### Crystals that contain lithium: density, volume per atom and band gap

The values below are calculated, not measured. They give the density, volume per atom and band gap of 9 crystals that contain lithium, from r2SCAN+D3(BJ)-ATM runs in the unnamed code. The mean atomic mass is not a calculated result. It follows from the formula. These calculations do not show whether all of these crystals can be made. Some of them exist only on paper.

<table>
<tr><th>crystal</th><th>structure</th><th>density (g/cm³)</th><th>volume per atom (Å³)</th><th>mean atomic mass (u)</th><th>band gap (eV)</th></tr>
<tr><td>LiIn3</td><td>Cu3Au type</td><td>6.5</td><td>22.42</td><td>87.8</td><td>0.00</td></tr>
<tr><td>LiScO2</td><td>P6_3/mmc</td><td>2.8</td><td>12.37</td><td>21.0</td><td>4.38</td></tr>
<tr><td>NaLi3H4</td><td>Pm-3m</td><td>1.0</td><td>9.47</td><td>6.0</td><td>4.10</td></tr>
<tr><td>Li3AlGa2S6</td><td>C2</td><td>2.7</td><td>19.37</td><td>31.6</td><td>2.31</td></tr>
<tr><td>LiTaTeO6</td><td>Imma</td><td>5.1</td><td>14.77</td><td>45.7</td><td>3.09</td></tr>
<tr><td>Li13Sn5</td><td>P-3m1</td><td>3.6</td><td>17.46</td><td>38.0</td><td>0.00</td></tr>
<tr><td>Li2MgZrO4</td><td>I-4m2</td><td>4.1</td><td>9.80</td><td>24.2</td><td>3.68</td></tr>
<tr><td>LiPTeO6</td><td>Imma</td><td>4.2</td><td>11.43</td><td>29.1</td><td>2.64</td></tr>
<tr><td>LiGaSe2</td><td>I-42d</td><td>4.2</td><td>22.94</td><td>58.7</td><td>2.76</td></tr>
</table>

The mean band gap is 3.45 eV for the 4 crystals that contain oxygen, and 1.83 eV for the rest. The mean atomic mass and the band gap tend to move in opposite ways. A higher mean atomic mass usually comes with a smaller band gap.

Among the departures from this tendency is LiTaTeO6. Its mean atomic mass of 45.7 u exceeds the 31.6 u of Li3AlGa2S6, whereas its band gap (3.09 eV) is larger than the 2.31 eV found for Li3AlGa2S6. Compare LiGaSe2 with Li13Sn5 as well. Their mean atomic masses are 58.7 u and 38.0 u, so the mean atomic mass of LiGaSe2 is higher. Their band gaps are 2.76 eV and 0.00 eV. The band gap of LiGaSe2 is thus larger, which again goes against the trend.